# Computed elastic constant C12, lattice parameter c and shear modulus for crystals with the wurtzite structure

Below are the elastic constant C12, lattice parameter c and shear modulus of 9 crystals with the wurtzite structure. All values come from calculations with PET-MAD-S 1.6 in UPET.

| crystal | C12 (GPa) | c (Å) | shear modulus (GPa) |
|---|---|---|---|
| HgS | 48.67 | 6.856 | 12.8 |
| CuO | 141.33 | 5.305 | 13.8 |
| HgTe | 33.30 | 7.648 | 13.9 |
| CdS | 54.67 | 6.737 | 14.9 |
| MgS | 47.67 | 6.469 | 19.7 |
| ZnS | 56.36 | 6.243 | 33.1 |
| BeTe | 32.72 | 6.583 | 36.4 |
| VN | 189.69 | 5.369 | 39.2 |
| WN | 130.17 | 6.268 | 81.8 |

At 189.69 GPa, the elastic constant C12 of VN is the highest in the set. That of BeTe, 32.72 GPa, is the lowest. The elastic constant C12 and the lattice parameter c tend to move in opposite directions: crystals with a higher elastic constant C12 mostly show a smaller lattice parameter c. The tendency does not hold for HgS and BeTe. Of the two, HgS has the higher elastic constant C12 (48.67 GPa against 32.72 GPa), while its lattice parameter c is larger: 6.856 Å against 6.583 Å.